This page collects the band gaps of 6 crystals that contain hydrogen, as calculated with PBE+D3(BJ) in ABINIT. Structures were not relaxed in these runs but taken from a prior relaxation with PBE. The mean atomic mass was worked out from the formula of each crystal, not from the calculations.

\begin{tabular}{lrrr}
\hline
crystal & structure & band gap (eV) & mean atomic mass (u) \\
\hline
Ba2NaLiH6 & Fm-3m & 2.2 & 31 \\
BaNaSrLiH6 & F-43m & 2.0 & 26 \\
Li4H3ClO3 & P2\_1/m & 4.7 & 10 \\
CaH2 & Pnma & 3.0 & 14 \\
Li4H3BrO3 & P2\_1/m & 4.6 & 14 \\
Li4H3IO3 & P2\_1/m & 4.4 & 19 \\
\hline
\end{tabular}

On the whole, crystals with a higher mean atomic mass have a smaller band gap, though the trend is not strict. Comparing Ba2NaLiH6 and BaNaSrLiH6 shows an exception. The mean atomic mass is higher for Ba2NaLiH6 (31 u) than for BaNaSrLiH6 (26 u). The band gap, however, is larger for Ba2NaLiH6 (2.2 eV) than for BaNaSrLiH6 (2.0 eV). Some of these crystals exist only on paper, and calculations like these do not show which of them can be made.